Each row of the table is one of 11 films with (110) faces that contain platinum. The columns give the surface energy, work function and density of states near the Fermi level. All entries were obtained with PBE in Quantum ESPRESSO.

| crystal | crystal structure | film | surface energy (J/m²) | work function (eV) | DOS within 0.2 eV of the Fermi level (states/eV per atom) |
|---|---|---|---|---|---|
| NiPtRu2(110) | P4mm | 5.7 Å | 2.49 | 5.0 | 1.3 |
| Pt4Ru(110) | I4/mmm | 5.9 Å | 2.11 | 5.5 | 1.6 |
| FeNiPt2(110) | P4/mmm | 7.7 Å | 2.09 | 5.1 | 1.3 |
| NiPdPt2(110) | Pmmm | 8.9 Å | 1.51 | 5.4 | 1.7 |
| CuPt3(110) | Pmmm | 6.8 Å | 1.48 | 5.6 | 1.6 |
| ZrPtSi2(110) | Pmn2_1 | 10.0 Å | 1.09 | 4.6 | 0.5 |
| PdPtSi2(110) | Pmc2_1 | 9.2 Å | 1.07 | 4.8 | 0.4 |
| LuPtBi(110) | half-Heusler | 7.1 Å | 1.02 | 3.8 | 0.3 |
| MnPtSb(110) | half-Heusler | 4.4 Å | 0.98 | 4.4 | 0.7 |
| MgPtSb(110) | half-Heusler | 11.2 Å | 0.83 | 4.3 | 0.4 |
| AlPt(110) | P4/mmm | 13.7 Å | 0.83 | 4.8 | 0.3 |

Crystals with a larger work function mostly have a higher density of states near the Fermi level as well. An exception appears with PdPtSi2(110) and MnPtSb(110). With 4.8 eV, PdPtSi2(110) has the larger work function, while MnPtSb(110) has 4.4 eV. The density of states near the Fermi level of PdPtSi2(110), 0.4 states/eV per atom, is lower than the 0.7 states/eV per atom of MnPtSb(110). Taken together, the 3 crystals that contain nickel average 1.4 states/eV per atom in density of states near the Fermi level. The remaining crystals average 0.7 states/eV per atom.